### Computed band gap and effective electron mass for a set of crystals that contain oxygen

The following table collects band gap and effective electron mass for 9 crystals that contain oxygen. These are calculated values, obtained with LDA+U using SIESTA 5.4.2. Before these calculations, the structures had been relaxed with another method, PBEsol. The column with the mean atomic mass is not calculated. Its values follow from the formula of each crystal.

| crystal | mean atomic mass (u) | band gap (eV) | electron mass (mₑ) |
|---|---|---|---|
| MgSO4 (Cmcm) | 20.1 | 5.560 | 0.494 |
| Ca3VO4 (Pm-3m) | 29.4 | 2.700 | 0.916 |
| Ca2TiSnO6 (Pmm2) | 34.3 | 2.617 | 0.629 |
| KNbO3 (R3m) | 36.0 | 2.005 | 0.631 |
| MnCuO2 (P-1) | 37.6 | 1.021 | 1.020 |
| NbCuO3 (R3c) | 40.9 | 0.932 | 0.681 |
| BaSrZrTiO6 (Pmm2) | 46.0 | 2.679 | 0.617 |
| NaAuRe2O8 (I-4) | 60.0 | 1.265 | 0.676 |
| BaSr2Hf3O9 (P-3m1) | 66.1 | 3.508 | 0.452 |

- Of all the crystals listed, MnCuO2 has the largest effective electron mass, at 1.020 mₑ. The smallest effective electron mass belongs to BaSr2Hf3O9, at 0.452 mₑ.
- There is a tendency in the table for the band gap to be smaller where the effective electron mass is larger.
- An exception is Ca3VO4. Its effective electron mass (0.916 mₑ) is larger than that of KNbO3 (0.631 mₑ), while its band gap (2.700 eV) is larger than that of KNbO3 (2.005 eV).